Calculated elastic constant C33 and mean nearest-neighbour distance for crystals that contain oxygen

This table covers 11 crystals that contain oxygen and gives elastic constant C33 and mean nearest-neighbour distance for each. The values come from MACE-MPA-0 calculations run in MACE.

| crystal | C33 (GPa) | mean nearest-neighbour distance (Å) |
|---|---|---|
| ScTaGe2O8 (I-4) | 259.3 | 1.847 |
| Sc4Cu3AgO8 (R-3m) | 319.9 | 1.953 |
| TiInO3 (R3c) | 183.1 | 2.007 |
| Na2TiMoO6 (P4/mmm) | 304.9 | 2.057 |
| LaSc2GaO6 (R3) | 198.5 | 2.065 |
| HfAu2PbO4 (P-3m1) | 161.3 | 2.102 |
| BaCaRu2O6 (P4/mmm) | 251.4 | 2.140 |
| ScRuBi2O6 (P4/mmm) | 262.8 | 2.160 |
| Ag2HgO2 (I4/mmm) | 158.8 | 2.204 |
| Zn6Te5O (P31m) | 100.9 | 2.387 |
| LaCdPO (R-3m) | 159.3 | 2.475 |

At the top for mean nearest-neighbour distance stands LaCdPO, with 2.475 Å. At the bottom stands ScTaGe2O8, with 1.847 Å. Sort the rows by elastic constant C33, and the mean nearest-neighbour distance mostly falls. Exceptions exist. Take ScRuBi2O6: its elastic constant C33, 262.8 GPa, is higher than that of TiInO3, 183.1 GPa. Yet its mean nearest-neighbour distance, 2.160 Å, is larger than that of TiInO3, 2.007 Å. Na2TiMoO6 and ScTaGe2O8 are another exception. Na2TiMoO6 has the higher elastic constant C33, 304.9 GPa against 259.3 GPa. Yet its mean nearest-neighbour distance is larger, 2.057 Å against 1.847 Å.